# Crystals that contain lithium: transverse speed of sound, band gap and shear modulus

Here we compare 17 crystals that contain lithium. We calculate their transverse speed of sound, band gap and shear modulus with PBEsol, using the unnamed plane-wave code.

```
crystal         structure  transverse speed of sound (km/s)  band gap (eV)  shear modulus (GPa)
Li2TiAl           Heusler                              4.39           0.00                 49.1
Li2ZnAl             F-43m                              3.65           0.00                 40.5
LiAlO2           P4_12_12                              4.36           4.63                 49.8
LiInTe2             Fd-3m                              1.87           0.00                 21.0
Li3Ag5O4             C2/m                              1.38           0.82                 11.5
NaLiAg2Cl4           Pmm2                              1.74           1.90                 12.3
Ba2LiReO6           Fm-3m                              2.62           1.97                 49.3
Li3Co4Ni2Ge3         Imm2                              3.58           0.00                 98.4
LiCd3          Cu3Au type                              1.51           0.00                 16.8
Li3Cu          Cu3Au type                              2.29           0.00                 12.5
NaLiNb2O6              R3                              2.98           4.05                 38.5
LiIn2AgS4             I-4                              1.94           1.22                 16.1
Li2Ga2SeS3             C2                              2.48           2.74                 20.5
Li3InCo2O6           C2/m                              3.24           0.95                 57.1
Sr6Li2SbAsO12         R-3                              3.21           3.17                 54.1
Li2NiO2              Immm                              3.78           0.55                 54.2
LiCoIrSi            F-43m                              3.32           0.00                119.1
```

On average, the band gap is 2.31 eV for the 7 crystals that contain oxygen and 0.59 eV for the others. In this table, the band gap and the shear modulus show no clear relation.